The table below lists the formation energy and density of 11 crystals that contain tellurium. All values were calculated with PET-MAD-S 1.6+D3(BJ) in UPET.

```
crystal      structure  formation energy (eV/atom)  density (g/cm³)
Mg3CdTe2SeS       Pmm2                       -1.13             3.97
MgZn2CdTeS3       Pmm2                       -1.02             4.36
ScSbTeSe2         P2/m                       -0.95             5.48
Ga4TeSe2S         P3m1                       -0.62             4.96
LiGa2AgTe4         I-4                       -0.54             5.37
Ga12Te9SeS2       P31m                       -0.49             5.22
AlGaAg2Te4         I-4                       -0.37             5.66
Bi2TeSe2          R-3m                       -0.37             7.61
Bi3SbTe3Se3        R3m                       -0.34             7.30
Sb4Te5Se          C2/m                       -0.18             6.26
TeSe                C2                       -0.02             5.60
```

There is a general tendency for a higher density to go with a higher formation energy. Do not expect it to hold for every pair. There are exceptions, Bi2TeSe2 among them. Its density (7.61 g/cm³) is higher than that of TeSe (5.60 g/cm³), while its formation energy (-0.37 eV/atom) is lower than that of TeSe (-0.02 eV/atom). The same kind of exception appears for ScSbTeSe2 and Ga12Te9SeS2. The density of ScSbTeSe2 is higher (5.48 g/cm³ against 5.22 g/cm³ for Ga12Te9SeS2), and still its formation energy is lower, with -0.95 eV/atom compared with -0.49 eV/atom.

Calculations of this kind do not tell whether all of these crystals can be made, and some of them exist only on paper.